Table of maximum shift of a host atom and outward shift of the neighbours for point defects in crystals that contain aluminium

The table gives calculated values for 17 point defects in crystals that contain aluminium. It shows the maximum shift of a host atom and outward shift of the neighbours. We used PET-OMat-S in UPET 0.3.1 for all of them.

| crystal | crystal structure | defect | max. shift of a host atom (Å) | mean outward shift of neighbours (Å) |
|---|---|---|---|---|
| ScAlSb2 | R3m | Al-on-Sb antisite (next to 3 Al and 1 Sc), cell of 28 atoms | 0.5 | -0.14 |
| Al4As3P | Amm2 | As vacancy (site 2 of 2), cell of 31 atoms | 0.5 | -0.15 |
| AlGaCu2O4 | P-3m1 | O vacancy (next to 1 Cu and 3 Ga), cell of 31 atoms | 0.4 | -0.15 |
| MnAl2O4 | spinel | O vacancy, cell of 27 atoms | 0.3 | -0.08 |
| Al8As5P3 | R3m | Al vacancy (site 8 of 8), cell of 47 atoms | 0.3 | -0.19 |
| Al2Cu | I4/mcm | Al vacancy, cell of 23 atoms | 0.2 | -0.02 |
| Al2GaInP4 | P3m1 | P-on-In antisite, cell of 32 atoms | 0.2 | -0.09 |
| AlCo | P2_13 | Al-on-Co antisite, cell of 32 atoms | 0.1 | 0.04 |
| Sc2AlN3 | I4/mmm | Al-on-Sc antisite, cell of 30 atoms | 0.1 | -0.08 |
| Al4AsP3 | P-43m | As-on-Al antisite, cell of 32 atoms | 0.1 | 0.13 |
| AlGa5As6 | R3 | Al-on-As antisite (site 3 of 4), cell of 48 atoms | 0.1 | 0.02 |
| GaAlP2 | P-4m2 | Ga vacancy, cell of 31 atoms | 0.1 | -0.06 |
| Al2Ga4InN7 | R3m | Ga-on-Al antisite (site 1 of 2), cell of 42 atoms | 0.1 | 0.06 |
| AlGa2As2P | P3m1 | Ga-on-As antisite (next to 4 Ga), cell of 24 atoms | 0.1 | 0.02 |
| AlAg | WC type | Al-on-Ag antisite, cell of 36 atoms | 0.0 | -0.01 |
| AlGa5As4P2 | R3 | Al-on-Ga antisite (next to 4 As), cell of 24 atoms | 0.0 | 0.00 |
| Al2GaAs2P | P3m1 | Al-on-Ga antisite, cell of 24 atoms | 0.0 | -0.01 |

The As-on-Al antisite in Al4AsP3 has the largest outward shift of the neighbours in the table, at 0.13 Å. The Al vacancy in Al8As5P3 has the smallest outward shift of the neighbours, at -0.19 Å. In most cases, a larger outward shift of the neighbours goes with a smaller maximum shift of a host atom. There may be exceptions. An exception is the As-on-Al antisite in Al4AsP3. Its outward shift of the neighbours is larger than that of the Al-on-Ag antisite in AlAg, at 0.13 Å against -0.01 Å. Its maximum shift of a host atom is larger, though, at 0.1 Å against 0.0 Å.